Elemental crystals compared by volume per atom and density

This table covers 11 elemental crystals. Its columns hold the volume per atom and density, which we obtain from LDA calculations in VASP.

| crystal | structure | volume per atom (Å³) | density (g/cm³) |
|---|---|---|---|
| Sc | Pm-3m | 23.29 | 3.2 |
| C | diamond | 5.52 | 3.6 |
| Ti | hcp | 16.08 | 4.9 |
| I | Fmmm | 35.13 | 6.0 |
| Ge | Imma | 17.94 | 6.7 |
| Co | Pm-3m | 11.39 | 8.6 |
| Cu | Immm | 10.94 | 9.6 |
| Fe | fcc | 9.60 | 9.7 |
| Co | fcc | 9.57 | 10.2 |
| Au | fcc | 16.63 | 19.7 |
| Pt | I4_1/amd | 16.19 | 20.0 |

I has the largest volume per atom in the table, 35.13 Å³, and C has the smallest volume per atom, 5.52 Å³. Knowing the volume per atom of a crystal in this table tells us little about its density. To get the density, take the mean atomic mass in u, divide it by the volume per atom in Å³, and multiply by 1.6605. The result is in g/cm³. With a volume per atom of 16.08 Å³ for Ti and 16.19 Å³ for Pt, the two are close. Their density is not: 4.9 g/cm³ and 20.0 g/cm³. As a rule, LDA slightly underestimates volumes, which makes the densities slightly too high.